We calculate the maximum atomic spin moments of 7 crystals that contain tin with revTPSS, using VASP, and collect the results in the table below. The crystal structures were relaxed with PBEsol before these calculations. The mean atomic mass is not a result of the calculations. It follows directly from the formula.

```
crystal    structure  mean atomic mass (u)  max. spin moment of an atom (μB)
CdCoSn2O6         R3                    50                             2.616
Mn2SiSn        P-6m2                    64                             2.172
Co5AuSn2        Amm2                    91                             1.643
Fe2SiSn        P-6m2                    65                             1.513
Co3Pd4Sn4       P3m1                    98                             1.161
VSnO4           Cmmm                    39                             0.987
Co3Ni4Sn4       P3m1                    81                             0.686
```

In this table the maximum atomic spin moment does not follow the mean atomic mass in any clear way. CdCoSn2O6 has the largest maximum atomic spin moment in the table, 2.616 μB, and Co3Ni4Sn4 has the smallest, 0.686 μB.